**Calculated bulk modulus, formation energy and Debye temperature of crystals that contain oxygen**

The table below lists the bulk modulus, formation energy and Debye temperature of 7 crystals that contain oxygen, all calculated with SevenNet-0 in SevenNet 0.13.0.

| crystal | structure | bulk modulus (GPa) | formation energy (eV/atom) | elastic Debye temperature (K) |
|---|---|---|---|---|
| NaLiAl2O4 | C222_1 | 80.05 | -2.676 | 583.1 |
| HfNbO4 | Pc | 181.45 | -2.942 | 443.1 |
| Ba2Hf3PbO9 | P4/mmm | 164.10 | -3.139 | 435.2 |
| ZrO2 | P4_2/nmc | 151.67 | -3.335 | 384.9 |
| AlGaIn2O6 | Cm | 107.23 | -1.932 | 364.0 |
| Zn4SiSnO8 | I-4 | 111.19 | -1.723 | 359.6 |
| Bi4IBr3O4 | Pm | 19.38 | -1.081 | 126.5 |

The highest bulk modulus in the table belongs to HfNbO4, at 181.45 GPa, and the lowest to Bi4IBr3O4, at 19.38 GPa. Crystals with a higher formation energy tend, on the whole, to have a lower bulk modulus. This does not hold for every pair. Although the formation energy of HfNbO4 (-2.942 eV/atom) is higher than that of ZrO2 (-3.335 eV/atom), the bulk modulus of HfNbO4 is higher: 181.45 GPa against 151.67 GPa. A further case runs against the trend. For Zn4SiSnO8 the formation energy is -1.723 eV/atom and for NaLiAl2O4 it is -2.676 eV/atom, so Zn4SiSnO8 has the higher formation energy. Even so, the bulk modulus of Zn4SiSnO8, 111.19 GPa, is higher than the 80.05 GPa of NaLiAl2O4.